### Results for crystals of four elements: minimum direct gaps

Calculations with r2SCAN, run in VASP, provide the minimum direct gaps of the 9 crystals of four elements below. The geometries rest on a prior relaxation with PBEsol, a different method from the one used for the values. Unlike the other columns, the mean atomic mass follows directly from the formula, not from the calculations.

```
crystal              minimum direct gap (eV)  mean atomic mass (u)
In2BAsP2 (I-4m2)                       0.207                  62.9
TiZnBi2O6 (R3)                         3.114                  62.7
ZrHfSn2O8 (Pm)                         3.290                  52.9
Sr2TaGaO6 (Fm-3m)                      4.541                  52.2
Na2ZnPbO4 (C222_1)                     1.192                  47.8
Ba2SrTi3O9 (P4/mmm)                    2.374                  43.3
Sr3NbAlO7 (I4mm)                       0.923                  41.2
Y4Sc3AlN8 (P2/m)                       0.507                  39.3
K2NbSbO6 (P4/mmm)                      1.765                  38.9
```

In these crystals, the minimum direct gap does not follow the mean atomic mass in any clear way. The mean atomic mass hardly differs between In2BAsP2 and TiZnBi2O6, at 62.9 u and 62.7 u, while the minimum direct gap differs clearly, at 0.207 eV and 3.114 eV.